Calculated elastic constant C13, elastic constant C12 and elastic constant C33 of crystals that contain gallium

The table lists elastic constant C13, elastic constant C12 and elastic constant C33 for 10 crystals that contain gallium, all calculated with PET-OMAD-S in UPET.

```
crystal      structure  C13 (GPa)  C12 (GPa)  C33 (GPa)
Ga2HgSe4           I-4      29.32      22.80      53.34
BaGaCuP2         I-4m2      37.04      28.64      91.74
GaBSbP             R3m      37.04      51.67     192.93
GaInSbN           P3m1      38.42      64.38     130.78
ScAlGaInSe6         R3      48.52      54.09     106.55
GaAl3As4         I-42m      50.25      49.98      98.92
Mg2VGaP4           I-4      57.86      60.27      79.41
Y2ScGaN4           R3m      91.68     136.43     347.85
GaIn3Cd2O8        R-3m      98.22     130.64     209.36
Nb3V3GaGe           R3     123.55     120.96     222.26
```

On the whole, the crystals with a higher elastic constant C13 are also those with a higher elastic constant C12, with some exceptions. GaAl3As4 runs against this: its elastic constant C13 is higher than that of GaInSbN (50.25 GPa against 38.42 GPa), yet its elastic constant C12, 49.98 GPa, is lower than the 64.38 GPa of GaInSbN. Looking at the elastic constant C13 alone, the range runs from 29.32 GPa for Ga2HgSe4 to 123.55 GPa for Nb3V3GaGe.